# Films that contain nickel compared by work function and mean nearest-neighbour distance

We calculated the work function and mean nearest-neighbour distance of 11 films that contain nickel. The method was r2SCAN, and the runs were done in the unnamed code.

| crystal | crystal structure | film | work function (eV) | mean nearest-neighbour distance (Å) |
|---|---|---|---|---|
| BeNi(110) | CsCl type | 9.1 Å | 5.2 | 2.2186 |
| NiAs(11-20) | NiAs type | 7.3 Å | 5.1 | 2.3258 |
| CoNiSi3Ge(11-20) | – | 8 Å, Co at the surface | 5.0 | 2.3207 |
| Ni3SiGe2(100) | – | 8 Å, Si at the surface | 4.9 | 2.3028 |
| NiCu2(110) | fluorite | 9.4 Å | 4.8 | 2.3237 |
| NiPtSi2(010) | Pmc2_1 | 11.5 Å | 4.7 | 2.3122 |
| Al3Ni2(11-20) | P-3m1 | 4.0 Å | 4.6 | 2.3997 |
| NiTe(11-20) | NiAs type | 4.0 Å | 4.4 | 2.5027 |
| VNi2(100) | Immm | 5.0 Å | 4.4 | 2.3921 |
| Y2NiCuGe(100) | – | 8 Å, Cu at the surface | 3.7 | 2.5909 |
| Nb2Ni(100) | I4/mcm | 12.3 Å | 3.6 | 2.5405 |

Put the mean nearest-neighbour distance next to the work function. Where the mean nearest-neighbour distance is larger, the work function is mostly smaller. Not every pair follows this. For NiAs(11-20), the mean nearest-neighbour distance is 2.3258 Å, above the 2.3122 Å of NiPtSi2(010). But the work function of NiAs(11-20) is 5.1 eV, which is larger than the 4.7 eV of NiPtSi2(010). BeNi(110) has the largest work function here, 5.2 eV. Nb2Ni(100) has the smallest, 3.6 eV.